Calculated mean nearest-neighbour distance and band gap across crystals that contain scandium

Below are calculated mean nearest-neighbour distance and band gap for 20 crystals that contain scandium. The calculations used PBEsol and ran in VASP 6.6.1.

```
crystal      structure  mean nearest-neighbour distance (Å)  band gap (eV)
ScInSi2O7           C2                                 1.72          3.587
Sc3Zn2AlO8        R-3m                                 1.98          3.203
Sc3BiO6            R-3                                 2.09          3.005
ScGaBi2O6           R3                                 2.06          2.997
Sc2TeO6            R-3                                 1.94          2.788
YScGa2N4           I-4                                 2.02          2.479
Li2ScInO4        P-3m1                                 1.87          2.355
ScBiO3            R-3c                                 2.13          1.959
ScAlGaInN4          Pm                                 1.96          1.799
CaScGaN2           R3m                                 2.17          1.692
KSc2AgS4          P2/m                                 2.63          1.236
Sc3In5N8          Cmm2                                 2.12          0.921
Sc2CN           P4/mmm                                 2.28          0.000
YScAs2          P4/mmm                                 2.80          0.000
ScTaGa2           Pmm2                                 2.81          0.000
ScMn6Si3Sn3      P-6m2                                 2.56          0.000
Y2Sc3N5           C2/m                                 2.27          0.000
ScNi2Ge2        I4/mmm                                 2.44          0.000
Sc2AsSe           R-3m                                 2.69          0.000
KScNb2O6         I-42m                                 2.10          0.000
```

- In most cases, the crystal with the larger band gap has the smaller mean nearest-neighbour distance.
- The tendency does not hold for KSc2AgS4 and KScNb2O6. With 1.236 eV against 0.000 eV, KSc2AgS4 has the larger band gap, but with 2.63 Å against 2.10 Å, its mean nearest-neighbour distance is larger.
- Sc3BiO6 breaks the pattern too when set beside Li2ScInO4. It has the larger band gap of the two, 3.005 eV against 2.355 eV. Its mean nearest-neighbour distance of 2.09 Å is still larger than the 1.87 Å found for Li2ScInO4.
- Split the table in two. The 8 crystals that contain oxygen average 2.487 eV in band gap, the rest 0.677 eV.